## Log entry, point defects in crystals that contain silicon: distance to the site's neighbours and substitution energy

What follows are 9 point defects in crystals that contain silicon with their distance to the site's neighbours and substitution energy. Every value comes from our own SevenNet-l3i5 calculations in SevenNet.

```
crystal,crystal structure,defect,mean distance to neighbours (Å),substitution energy (eV)
SiC,zinc blende,"Al-doped, cell of 54 atoms",2.00,0.7
HfTiSi4,C2/m,"Nb-doped, cell of 36 atoms",2.73,0.1
HfTi7Si8,Pm,"Zr-doped, cell of 32 atoms",2.71,0.0
Si5GeN8,Pm,"C-doped, cell of 28 atoms",1.79,3.5
Si3N4,I-43d,"Ce-doped, cell of 56 atoms",2.19,1.7
Si7Ge,R-3m,"Sb-doped, +0.8% biaxial strain in the (0001) plane, cell of 32 atoms",2.80,0.1
TiSi,Cmmm,"Zr-doped, cell of 32 atoms",2.87,0.1
NiSi2,fluorite,"Cu-doped, cell of 24 atoms",2.46,1.8
Cu2HgSiTe4,I-42m,"Br-doped, cell of 32 atoms",3.02,0.0
```

- Where the distance to the site's neighbours is larger, the substitution energy is usually lower.
- An exception to watch for is Zr-doped TiSi. Its distance to the site's neighbours of 2.87 Å is above the 2.71 Å of Zr-doped HfTi7Si8, and still its substitution energy (0.1 eV) is higher than that of Zr-doped HfTi7Si8 (0.0 eV).
- Another case is Cu-doped NiSi2 against Al-doped SiC. With 2.46 Å, Cu-doped NiSi2 has a larger distance to the site's neighbours than Al-doped SiC with 2.00 Å, and still the substitution energy of Cu-doped NiSi2, 1.8 eV, is higher than that of Al-doped SiC, 0.7 eV.
- Averaged over the 3 crystals that contain titanium, the substitution energy is 0.1 eV, compared with 1.3 eV for the remaining ones.

Defects are neutral throughout, and each energy is for atoms exchanged with the pure elements.